Crystals that contain sulfur: net spin moments per atom

Using FLEUR MaX-R8.1 at the PBEsol level, the net spin moments per atom were obtained for 14 crystals that contain sulfur. They are listed below. The crystal structures had previously been relaxed with PBE. The mean atomic mass needs no calculation beyond the formula itself. Bear in mind that some of these crystals exist only on paper, and calculations like these cannot tell whether all of them can be made.

| crystal | structure | net moment per atom (μB) | mean atomic mass (u) |
|---|---|---|---|
| EuS | rock salt | 3.470 | 92 |
| Gd2SO2 | P-3m1 | 2.800 | 76 |
| TbS | rock salt | 2.786 | 95 |
| MnS | NiAs type | 2.080 | 43 |
| CrAgSeS | R3m | 0.750 | 68 |
| Cr2CuS4 | spinel | 0.722 | 42 |
| VTl2CS | P-6m2 | 0.180 | 101 |
| VSi2BiS2 | P4mm | 0.134 | 63 |
| Co2SO | R-3m | 0.003 | 41 |
| Fe2SO | R-3m | 0.001 | 40 |
| Ni2SO | R-3m | 0.000 | 41 |
| NiS | rock salt | 0.000 | 45 |
| Mn2SO | R-3m | 0.000 | 39 |
| Cr2S3 | R-3 | 0.000 | 40 |

The net spin moment per atom and the mean atomic mass tend to rise together. The tendency does not hold for Co2SO and NiS. Although Co2SO has the larger net spin moment per atom of the two (0.003 μB, 0.000 μB), its mean atomic mass of 41 u is lower than the 45 u of NiS. The tendency also fails for Gd2SO2 and VTl2CS. Although Gd2SO2 has the larger net spin moment per atom of the two (2.800 μB, against 0.180 μB for VTl2CS), its mean atomic mass is lower: 76 u as opposed to 101 u.